Each row is one of 6 crystals that contain oxygen. The band gap and effective hole mass come from calculations with PBE. The program was Quantum ESPRESSO.

| crystal | structure | band gap (eV) | hole mass (mₑ) |
|---|---|---|---|
| Sc2AsPO8 | I-4m2 | 3.874 | 3.335 |
| Ca3Mn2O7 | Cmcm | 0.338 | 2.324 |
| Li7AgO4 | R-3m | 2.203 | 2.101 |
| Li2TaNbO6 | P4/m | 2.071 | 1.819 |
| HfAl2PbO6 | Imm2 | 3.115 | 1.274 |
| LaLuAl2O6 | P4/mmm | 3.266 | 0.843 |

Sc2AsPO8 has the largest band gap in the table, at 3.874 eV. Ca3Mn2O7 has the smallest band gap, at 0.338 eV. Knowing the band gap of a crystal here does not help to guess its effective hole mass.